Volume per atom, minimum direct gap and effective hole mass across crystals of space group Cm, computed values

The table below lists the volume per atom, minimum direct gap and effective hole mass of 14 crystals of space group Cm, all calculated with WC in SIESTA.

| crystal | volume per atom (Å³) | minimum direct gap (eV) | hole mass (mₑ) |
|---|---|---|---|
| TaNbAl2O8 | 11.86 | 3.755 | 2.73 |
| Ta2O5 | 12.65 | 3.110 | 2.19 |
| Zr2HfTiO8 | 13.46 | 3.050 | 3.11 |
| Y2SiGeO7 | 13.50 | 4.341 | 2.75 |
| ScAlIn2N4 | 13.99 | 1.454 | 1.35 |
| B2SbAs | 16.00 | 0.658 | 0.28 |
| Al4SbP3 | 22.72 | 0.680 | 0.28 |
| Mg3Pb3Se2S4 | 23.08 | 1.312 | 0.50 |
| Cd5SeS4 | 25.58 | 0.968 | 0.27 |
| Zn7Te5SeS | 25.62 | 1.125 | 0.22 |
| Zn3CdTe4 | 30.11 | 1.008 | 0.18 |
| Cd4TeSe3 | 30.13 | 0.363 | 0.13 |
| Cd7Te5SeS | 31.36 | 0.525 | 0.15 |
| MgCd2HgTe4 | 34.40 | 0.757 | 0.17 |

If you compare two crystals from the table, the one with the larger volume per atom usually has the smaller effective hole mass. An example that breaks the trend is Zr2HfTiO8, which has a larger volume per atom than TaNbAl2O8 (13.46 Å³ and 11.86 Å³) but an effective hole mass that is larger (3.11 mₑ and 2.73 mₑ). Among these crystals, TaNbAl2O8 has the smallest volume per atom, 11.86 Å³, while MgCd2HgTe4 has the largest volume per atom, 34.40 Å³. These results do not establish that all of the crystals can be made. Some of them have so far existed only on paper.